For 10 crystals that contain silicon, the table gives density and volume per atom as calculated with BKS in LAMMPS. The mean atomic mass is not a calculated result but follows from the formula.

| crystal | mean atomic mass (u) | density (g/cm³) | volume per atom (Å³) |
|---|---|---|---|
| SiO2 (P1) | 20.0 | 1.885 | 17.6 |
| SiO2 (Cmce) | 20.0 | 1.898 | 17.5 |
| SiO2 (P6_522) | 20.0 | 1.833 | 18.1 |
| SiO2 (P6_222) | 20.0 | 2.408 | 13.8 |
| SiO2 (P6_422) | 20.0 | 2.408 | 13.8 |
| SiO2 (I4/mmm) | 20.0 | 1.895 | 17.5 |
| SiO2 (P6_3/mmc) | 20.0 | 1.964 | 16.9 |
| SiO2 (P4_2/mnm) | 20.0 | 4.362 | 7.6 |
| SiO2 (Fd-3m) | 20.0 | 1.965 | 16.9 |
| SiO2 (I-4m2) | 20.0 | 1.538 | 21.6 |

A larger volume per atom tends to go with a lower density. The volume per atom ranges from 7.6 Å³ for SiO2 (P4_2/mnm) to 21.6 Å³ for SiO2 (I-4m2).